Listed below are 19 single layers together with their mean nearest-neighbour distance and band gap, each obtained from a PBEsol calculation in the unnamed code.

\begin{tabular}{lrr}
\hline
crystal & mean nearest-neighbour distance (Å) & band gap (eV) \\
\hline
HfSnSe3S & 2.60 & 0.00 \\
In6Te2Se3S & 2.64 & 1.60 \\
Mo4Te6SeS & 2.61 & 0.00 \\
WS2 & 2.40 & 1.94 \\
SrSnO2 & 2.19 & 1.30 \\
TaSnTe4 & 2.80 & 0.00 \\
GaInTe2 & 2.68 & 1.36 \\
MoSnSe3S & 2.51 & 0.00 \\
ReWO6 & 1.80 & 0.00 \\
MoTe2 & 2.70 & 1.20 \\
VS2 & 2.33 & 0.00 \\
Bi6Te4Se4S & 2.96 & 0.85 \\
Cu2SbPSe6 & 2.39 & 0.00 \\
Pb2SeSO6 & 1.76 & 3.58 \\
In2TeSeS & 2.70 & 0.00 \\
Ti2WTe3Se3 & 2.58 & 0.00 \\
Ta2NiSe5 & 2.45 & 0.00 \\
PtSnSe2S2 & 2.46 & 0.72 \\
ZrSnTeSe3 & 2.69 & 0.00 \\
\hline
\end{tabular}

The mean nearest-neighbour distance ranges from 1.76 Å for Pb2SeSO6 up to 2.96 Å for Bi6Te4Se4S. Within this set, knowing the mean nearest-neighbour distance of a crystal says little about its band gap. The band gaps of In6Te2Se3S and Mo4Te6SeS, at 1.60 eV and 0.00 eV, are well apart, even though their mean nearest-neighbour distances are nearly equal at 2.64 Å and 2.61 Å.